# Entropy at 298 K and Debye temperature in a set of crystals that contain strontium

Here we look at 10 crystals that contain strontium. Their entropy at 298 K and Debye temperature were calculated with PBEsol, using Quantum ESPRESSO, and are given in the table.

\begin{tabular}{lrrr}
\hline
crystal & structure & entropy at 298 K (J/(K·mol of atoms)) & elastic Debye temperature (K) \\
\hline
SrI2 & fluorite & 53.53 & 130.18 \\
SrCa3 & Cu3Au type & 45.36 & 182.67 \\
Ba3SrCl8 & Pm-3m & 39.95 & 206.99 \\
Sr3SbN & Pm-3m & 39.16 & 316.89 \\
BaSr3Cl8 & Pm-3m & 38.83 & 225.31 \\
Ba3SrS4 & Pm-3m & 38.59 & 269.24 \\
Sr2BrN & R-3m & 35.60 & 290.92 \\
SrClF & P4/nmm & 31.93 & 317.21 \\
SrCaS2 & P4/mmm & 31.46 & 386.39 \\
Sr2H2BrCl & P4mm & 27.99 & 289.10 \\
\hline
\end{tabular}

- Looking at the Debye temperature, the two ends are SrCaS2 (386.39 K) and SrI2 (130.18 K).
- Most of the time, the crystals whose entropy at 298 K is higher are the ones whose Debye temperature is lower.
- This does not hold for Sr3SbN and Ba3SrS4, though: the entropy at 298 K of Sr3SbN is higher (39.16 J/(K·mol of atoms) compared with 38.59 J/(K·mol of atoms)), yet its Debye temperature is higher than that of Ba3SrS4 (316.89 K compared with 269.24 K).
- Likewise, for SrClF and Sr2H2BrCl the entropy at 298 K is higher for SrClF (31.93 J/(K·mol of atoms) against 27.99 J/(K·mol of atoms)), but the Debye temperature does not go along with it: 317.21 K for SrClF is higher than 289.10 K for Sr2H2BrCl.